### A table of crystals of two elements and their elastic constant C33, formation energy and elastic constant C13

The table lists 14 crystals of two elements. For each one it gives the elastic constant C33, formation energy and elastic constant C13. All values were calculated with PBEsol in VASP.

| crystal | structure | C33 (GPa) | formation energy (eV/atom) | C13 (GPa) |
|---|---|---|---|---|
| CdS | P6_3mc | 96.8 | -0.620 | 45 |
| Li2Zn | P6/mmm | 103.8 | -0.115 | 9 |
| RbCl | CsCl type | 31.7 | -1.945 | 15 |
| HfN | rock salt | 652.9 | -1.980 | 110 |
| SrSn2 | P6/mmm | 33.4 | -0.471 | 19 |
| Cd2Rh | P4/mmm | 182.1 | -0.096 | 82 |
| HgP2 | P6_3/mmc | 24.2 | 0.032 | 13 |
| WS3 | P4/ncc | 13.2 | -0.331 | 12 |
| Re2W3 | R-3m | 596.6 | 0.085 | 222 |
| Ti2Fe | I4/mcm | 270.2 | -0.220 | 98 |
| Ir3Ge | I4/mcm | 500.7 | -0.114 | 230 |
| Cu2Ir | I4/mmm | 231.2 | 0.149 | 194 |
| TaMo3 | P4/mmm | 459.3 | -0.126 | 164 |
| CsO2 | I4/mmm | 69.0 | -0.876 | 5 |

There is a clear trend. A higher elastic constant C13 tends to come with a higher elastic constant C33. A few crystals may break it. Not every crystal fits. RbCl has a higher elastic constant C13 than Li2Zn, 15 GPa against 9 GPa. Yet its elastic constant C33 is lower, 31.7 GPa against 103.8 GPa. HfN has the highest elastic constant C33 in the table, at 652.9 GPa. WS3 has the lowest, at 13.2 GPa.